# Results for point defects in crystals that contain nickel: density of states near the Fermi level and substitution energy

The table lists the density of states near the Fermi level and substitution energy of 12 point defects in crystals that contain nickel, calculated with PBEsol in the unnamed code.

\begin{tabular}{lrrrr}
\hline
crystal & crystal structure & defect & DOS within 0.4 eV of the Fermi level (states/eV per atom) & substitution energy (eV) \\
\hline
MnZnNi6 & P4/mmm & Al-doped, cell of 32 atoms & 1.1 & -1.2 \\
FeCo3Ni3Pt & P-4m2 & Al-doped, cell of 32 atoms & 1.1 & -1.5 \\
MnNi3 & Cu3Au type & Ti-doped, cell of 32 atoms & 1.1 & -1.6 \\
Nb2Ni & I4/mcm & Mo-doped, cell of 24 atoms & 1.1 & 0.3 \\
Ni4W & I4/m & Pt-doped, cell of 30 atoms & 1.0 & -0.2 \\
NiRuSi & Pm & Al-doped, cell of 24 atoms & 0.7 & 0.0 \\
ZrNi2Si2 & I4/mmm & Fe-doped, cell of 25 atoms & 0.6 & 0.5 \\
Ni3C & R-3c & Pt-doped, cell of 32 atoms & 0.6 & 0.5 \\
TiNiSi2 & Pmmm & Fe-doped, cell of 32 atoms & 0.5 & 0.4 \\
In2Ni3Se2 & R-3m & Al-doped, cell of 28 atoms & 0.5 & 0.3 \\
Ni4SiGe & Pmn2\_1 & Al-doped, cell of 24 atoms & 0.4 & 0.1 \\
Ni2PtIrSi4 & Pm & Al-doped, cell of 32 atoms & 0.3 & 1.6 \\
\hline
\end{tabular}

A higher density of states near the Fermi level generally goes with a lower substitution energy. Fe-doped ZrNi2Si2 and Al-doped Ni4SiGe depart from this. Fe-doped ZrNi2Si2 has the higher density of states near the Fermi level (0.6 states/eV per atom against 0.4 states/eV per atom), yet its substitution energy is higher (0.5 eV against 0.1 eV). Another case concerns Mo-doped Nb2Ni and Pt-doped Ni4W. The density of states near the Fermi level is higher for Mo-doped Nb2Ni (1.1 states/eV per atom versus 1.0 states/eV per atom), and yet the substitution energy of Mo-doped Nb2Ni (0.3 eV) is higher than that of Pt-doped Ni4W (-0.2 eV). The energies refer to neutral defects, with the pure elements as the source and sink of atoms.